The following table holds calculated mean nearest-neighbour distance and interlayer binding energy for 9 sheets that contain indium. We run all calculations with PET-OMAD-S+D3(BJ) in UPET 0.3.1.

```
crystal                             form  mean nearest-neighbour distance (Å)  binding energy of the two layers (J/m²)
InTe                parallel, Te over Te                                2.781                                   0.3060
In2S3              turned 180°, S over S                                2.556                                   0.3196
InSe             turned 180°, Se over Se                                2.625                                   0.3220
GaInS2               parallel, S over In                                2.418                                   0.4411
In2SeS               parallel, S over In                                2.568                                   0.4670
GaInSe2             parallel, Se over Ga                                2.537                                   0.4791
GaInTe2       parallel, Te over a hollow                                2.658                                   0.4971
GaInTeSe   turned 180°, Se over a hollow                                2.610                                   0.5162
InBiTe2Se           parallel, Te over In                                2.915                                   0.6598
```

InBiTe2Se shows the largest mean nearest-neighbour distance in the table, at 2.915 Å, while GaInS2 has the smallest, at 2.418 Å. The mean nearest-neighbour distance does not follow the interlayer binding energy in any clear way here.